The table below lists the calculated minimum optical phonon frequency and static permittivity of 10 crystals that contain strontium. All values were obtained with LDA in VASP 6.6.1.

| crystal | structure | min. optical phonon at Γ (cm⁻¹) | static relative permittivity |
|---|---|---|---|
| Sr2TiSnO6 | I4/m | -36.7 | 27.69 |
| SrTiO3 | P4mm | 53.5 | 748.62 |
| Sr3P2O8 | R-3m | 55.3 | 18.51 |
| BaSrZrTiO6 | Pmm2 | 59.0 | 67.34 |
| BaSrTiSnO6 | Pmm2 | 72.3 | 37.67 |
| BaSrO2 | R-3m | 82.9 | 29.73 |
| SrCaTe2 | R-3m | 91.7 | 11.84 |
| SrLi2GeS4 | I-42m | 105.7 | 9.46 |
| SrCaS2 | R-3m | 137.3 | 11.39 |
| SrF2 | fluorite | 240.5 | 6.46 |

Where the static permittivity is higher, the minimum optical phonon frequency is generally lower. One departure from the rule concerns BaSrZrTiO6 and Sr2TiSnO6. Although BaSrZrTiO6 has the higher static permittivity (67.34, compared with 27.69), its minimum optical phonon frequency of 59.0 cm⁻¹ is higher than the -36.7 cm⁻¹ of Sr2TiSnO6. A further departure from the trend concerns BaSrTiSnO6 and Sr3P2O8. Although the static permittivity of BaSrTiSnO6 is higher, at 37.67 compared with 18.51, its minimum optical phonon frequency is higher, with 72.3 cm⁻¹ against 55.3 cm⁻¹ for Sr3P2O8. Of all the entries, SrF2 shows the highest minimum optical phonon frequency and Sr2TiSnO6 the lowest: 240.5 cm⁻¹ against -36.7 cm⁻¹. The 6 crystals that contain oxygen have a mean minimum optical phonon frequency of 47.7 cm⁻¹, the others one of 143.8 cm⁻¹.

In the table of phonon frequencies, a negative value stands for an imaginary frequency. Its presence means that the structure is not stable in this form.